# Calculated refractive index and elastic constant C44 of crystals of two elements

The values in the table are not measured but calculated: refractive index and elastic constant C44 for 14 crystals of two elements, obtained with PBE in VASP 6.6.1. Unlike the other columns, the mean atomic mass comes straight from the formula and not from the calculations.

| crystal | structure | long-wavelength refractive index | mean atomic mass (u) | C44 (GPa) |
|---|---|---|---|---|
| SnO2 | Fd-3m | 1.667 | 50.2 | 23.76 |
| AgI | zinc blende | 2.256 | 117.4 | 9.52 |
| Li3P | P6/mmm | 2.271 | 12.9 | 3.01 |
| MgTe | zinc blende | 2.344 | 76.0 | 17.39 |
| SnO2 | P3_221 | 1.911 | 50.2 | 7.19 |
| Li2Te | antifluorite | 2.234 | 47.2 | 20.97 |
| SrSe | rock salt | 2.277 | 83.3 | 21.19 |
| TiO2 | fluorite | 3.180 | 26.6 | 28.65 |
| HfO2 | I4_1/amd | 2.020 | 70.2 | 31.20 |
| NaCl | rock salt | 1.575 | 29.2 | 12.28 |
| BAs | zinc blende | 3.140 | 42.9 | 144.11 |
| K2S | antifluorite | 1.761 | 36.8 | 8.49 |
| CO2 | Fd-3m | 1.721 | 14.7 | 173.31 |
| GeO2 | P4_12_12 | 1.703 | 34.9 | 42.01 |

The refractive index ranges from 1.575 for NaCl up to 3.180 for TiO2. Comparing the refractive index and the mean atomic mass column, we find no clear trend between them. AgI and Li3P have nearly the same refractive index (2.256 and 2.271), but clearly different mean atomic masses (117.4 u and 12.9 u).